### Calculated effective electron mass and minimum direct gap for crystals that contain hydrogen

I ran 9 crystals that contain hydrogen through the unnamed plane-wave code at the HSE06+D3(BJ) level. The table gives their effective electron mass and minimum direct gap. All crystal structures come from an earlier relaxation with r2SCAN+D3(BJ). The mean atomic mass follows from the formula alone. The calculations don't give it.

| crystal | mean atomic mass (u) | electron mass (mₑ) | minimum direct gap (eV) |
|---|---|---|---|
| MgH6C2 (P2_1/c) | 6.04 | 0.47 | 4.90 |
| CaH6C2 (P2_1/c) | 7.79 | 0.73 | 4.56 |
| H8C16O3 (P2_12_12_1) | 9.19 | 2.12 | 3.77 |
| H4C9SN2 (C2/m) | 10.76 | 1.54 | 1.70 |
| H8SeC13 (P2/c) | 11.05 | 2.03 | 3.14 |
| SnH20Se2C8Cl4 (P2_1/c) | 15.28 | 1.70 | 3.71 |
| H8Se3C16 (P2_12_12_1) | 16.19 | 2.99 | 3.50 |
| PtH12C12N2Cl4 (P-1) | 16.81 | 0.95 | 2.03 |
| As2H2C9S2Cl2 (P-1) | 23.23 | 2.84 | 1.56 |

If you sort by minimum direct gap, the mean atomic mass mostly drops as you go. A larger minimum direct gap tends to mean a lower mean atomic mass. Compare H8Se3C16 with H4C9SN2. H8Se3C16 has a larger minimum direct gap (3.50 eV against 1.70 eV). Its mean atomic mass, though, is higher: 16.19 u against 10.76 u. I split the table. The 3 crystals that contain chlorine average 2.43 eV in minimum direct gap. The remaining ones average 3.60 eV. MgH6C2 has the largest minimum direct gap, at 4.90 eV. As2H2C9S2Cl2 has the smallest, at 1.56 eV.